### Formation energy, bulk modulus and Debye temperature computed for crystals of space group Immm

Below are formation energy, bulk modulus and Debye temperature of 16 crystals of space group Immm. All values were calculated with PBEsol using the unnamed code.

| crystal | formation energy (eV/atom) | bulk modulus (GPa) | elastic Debye temperature (K) |
|---|---|---|---|
| V3CN2 | -0.9699 | 332.0 | 883.8 |
| Ta2VC3 | -0.5977 | 330.3 | 648.6 |
| Ni2Mo | -0.1088 | 260.9 | 479.8 |
| Mn3Fe6SiGe2 | -0.2504 | 250.1 | 442.6 |
| VCo2 | -0.1068 | 240.6 | 500.3 |
| Nb2PtSi2 | -0.7923 | 221.0 | 465.3 |
| Sc4AlN5 | -1.8610 | 218.2 | 916.7 |
| Hf2GeSnO8 | -2.5855 | 211.9 | 517.7 |
| HfVSn2O8 | -2.2959 | 208.5 | 531.5 |
| Mg3ZnF8 | -3.2250 | 101.0 | 533.0 |
| Cd3Se2S | -0.4990 | 74.8 | 265.5 |
| Lu2Se3 | -1.7847 | 46.5 | 223.0 |
| In2Se3 | -0.4068 | 35.6 | 206.9 |
| Li9BiSb2 | -0.6251 | 32.3 | 319.7 |
| Li9Bi2Sb | -0.5958 | 31.0 | 288.2 |
| K5NaMnCl8 | -1.7891 | 18.3 | 232.9 |

Crystals with a higher bulk modulus mostly have a higher Debye temperature as well. Mn3Fe6SiGe2 and Mg3ZnF8 go against this: Mn3Fe6SiGe2 has the higher bulk modulus (250.1 GPa against 101.0 GPa), yet its Debye temperature is lower, 442.6 K against 533.0 K.